# Calculated density and mean nearest-neighbour distance of crystals that contain oxygen

I run PBE+U calculations in SIESTA 5.4.2 for 8 crystals that contain oxygen, and the table shows the resulting density and mean nearest-neighbour distance. The mean atomic mass is not a calculated result. It follows from the formula alone.

| crystal | mean atomic mass (u) | density (g/cm³) | mean nearest-neighbour distance (Å) |
|---|---|---|---|
| Ti2SiSnO8 (I-4m2) | 30.9 | 4.506 | 1.846 |
| Hf2SiSnO8 (I-4m2) | 52.6 | 7.092 | 1.867 |
| V2Mn2O7 (C2/m) | 29.4 | 3.646 | 1.812 |
| Mg2SnO4 (spinel) | 33.0 | 4.609 | 2.047 |
| BaTiO3 (P4mm) | 46.6 | 5.818 | 2.147 |
| LuVO4 (I4_1/a) | 48.3 | 6.825 | 1.849 |
| TiSiO4 (F-43m) | 23.3 | 1.814 | 1.673 |
| Sr2HfTiO6 (I4/m) | 49.8 | 6.267 | 2.132 |

The mean nearest-neighbour distance is largest for BaTiO3, at 2.147 Å, and smallest for TiSiO4, at 1.673 Å. As a rule, though not a strict one, a crystal with a higher mean atomic mass also has a larger mean nearest-neighbour distance. Against this tendency, Hf2SiSnO8 has a higher mean atomic mass than BaTiO3 (52.6 u against 46.6 u) and yet a smaller mean nearest-neighbour distance (1.867 Å against 2.147 Å). One more counterexample involves Mg2SnO4 and LuVO4. For Mg2SnO4 the mean atomic mass is 33.0 u, and for LuVO4 it is 48.3 u, so LuVO4 has the higher mean atomic mass, but the mean nearest-neighbour distance of LuVO4 (1.849 Å) is smaller than that of Mg2SnO4 (2.047 Å).